Single layers that contain sulfur compared by density of states near the Fermi level and mean nearest-neighbour distance

We take 8 single layers that contain sulfur and compare their density of states near the Fermi level and mean nearest-neighbour distance, calculated with LDA using CP2K 2026.2.

| crystal | DOS within 0.2 eV of the Fermi level (states/eV per atom) | mean nearest-neighbour distance (Å) |
|---|---|---|
| ZnSiS3 | 0.218 | 2.28 |
| TiSnSe2S2 | 0.220 | 2.49 |
| Ge2Se3S | 0.227 | 2.48 |
| VSnS4 | 0.440 | 2.38 |
| VMoS4 | 0.500 | 2.33 |
| TiMoS4 | 0.554 | 2.38 |
| ZrMoS4 | 0.585 | 2.43 |
| GaAgSeS | 0.655 | 2.40 |

Looking at mean nearest-neighbour distance, the range runs from 2.28 Å for ZnSiS3 up to 2.49 Å for TiSnSe2S2. Knowing the mean nearest-neighbour distance here tells you little about the density of states near the Fermi level.